All entries in the table come from GFN1-xTB calculations in tblite 0.8.0 and give the Poisson's ratio and band gap of 10 crystals of space group Imm2.

| crystal | Poisson's ratio | band gap (eV) |
|---|---|---|
| B3PN2 | 0.1696 | 3.2 |
| B3AsP2 | 0.1729 | 1.8 |
| B3P2N | 0.1798 | 2.1 |
| B5As2N3 | 0.1836 | 1.4 |
| SiC3 | 0.2193 | 0.8 |
| Si4SnC5 | 0.2422 | 1.8 |
| W3MoSe2S6 | 0.2481 | 1.2 |
| Si8GeC | 0.2842 | 0.2 |
| Ge9Sn | 0.3024 | 0.0 |
| Ge9Pb | 0.3042 | 0.0 |

Ge9Pb has the highest Poisson's ratio (0.3042) and B3PN2 the lowest Poisson's ratio (0.1696). In most cases, the larger the band gap, the lower the Poisson's ratio. The trend does not hold for Si4SnC5 and B5As2N3, among others: Si4SnC5 has the larger band gap of the two (1.8 eV against 1.4 eV) but a higher Poisson's ratio (0.2422 against 0.1836). A mean Poisson's ratio of 0.2969 holds for the 3 crystals that contain germanium, compared with 0.2022 for the remaining ones.